### Calculated entropy at 298 K and Young's modulus for crystals of space group R-3m

This covers 7 crystals of space group R-3m. For each one the table gives entropy at 298 K and Young's modulus, calculated with PET-OMAD-S in UPET 0.3.1.

| crystal | entropy at 298 K (J/(K·mol of atoms)) | Young's modulus (GPa) |
|---|---|---|
| NbV2B6 | 12 | 478 |
| Ti2TaB6 | 11 | 535 |
| LuZr2B6 | 14 | 459 |
| LuY2B6 | 17 | 337 |
| Zr2TiB6 | 12 | 485 |
| Hf2TiB6 | 13 | 497 |
| CsYS2 | 36 | 66 |

Young's modulus and entropy at 298 K tend to go opposite ways. Where the Young's modulus is higher, the entropy at 298 K is usually lower. NbV2B6 and Hf2TiB6 are a counterexample. With 497 GPa against 478 GPa, Hf2TiB6 has the higher Young's modulus. But its entropy at 298 K is higher: 13 J/(K·mol of atoms), against 12 J/(K·mol of atoms) for NbV2B6.

The Young's modulus ranges from 66 GPa for CsYS2 to 535 GPa for Ti2TaB6. The mean Young's modulus is 506 GPa for the 3 crystals that contain titanium. For all others it is 335 GPa.